**Computed values of Young's modulus and volume per atom for crystals that contain zinc**

Calculations with MACE-MPA-0+D3(BJ) in MACE were carried out for 13 crystals that contain zinc. The table gives the resulting Young's modulus and volume per atom.

```
crystal,structure,Young's modulus (GPa),volume per atom (Å³)
Mg2Zn4GaIn3O12,Pm,99.6,12.6
CaMg2ZnCd2Se6,Cm,30.0,27.8
Zn2PbI6,R3m,21.5,33.7
ZnBeHgTe3,Cm,54.0,28.1
ZrTiZn2O6,C2/m,172.9,12.7
MgZnH4O4,C2/m,107.0,8.1
ZnO,P4_2/mnm,70.6,12.7
Zn5CdTe2S4,Cm,61.5,22.9
Mg4Zn3O7,R3m,229.9,9.6
MgZn4Te5,R3m,47.3,29.5
Mg3Zn4CdO8,P3m1,98.6,12.5
ZnCd3Cl8,C2/m,25.1,24.0
MgZnCd2Se4,Pc,41.0,26.6
```

A larger volume per atom generally goes together with a lower Young's modulus in this table. The tendency does not hold for ZnBeHgTe3 and ZnCd3Cl8. Although the volume per atom of ZnBeHgTe3 is larger (28.1 Å³, compared with 24.0 Å³), its Young's modulus of 54.0 GPa is higher than the 25.1 GPa of ZnCd3Cl8. The same departure is seen for ZrTiZn2O6 relative to Mg3Zn4CdO8. Although ZrTiZn2O6 has the larger volume per atom (12.7 Å³ against 12.5 Å³ for Mg3Zn4CdO8), its Young's modulus, 172.9 GPa, is higher than that of Mg3Zn4CdO8, which is 98.6 GPa. For the 6 entries that contain oxygen, the Young's modulus averages 129.8 GPa. The remaining entries average 40.1 GPa.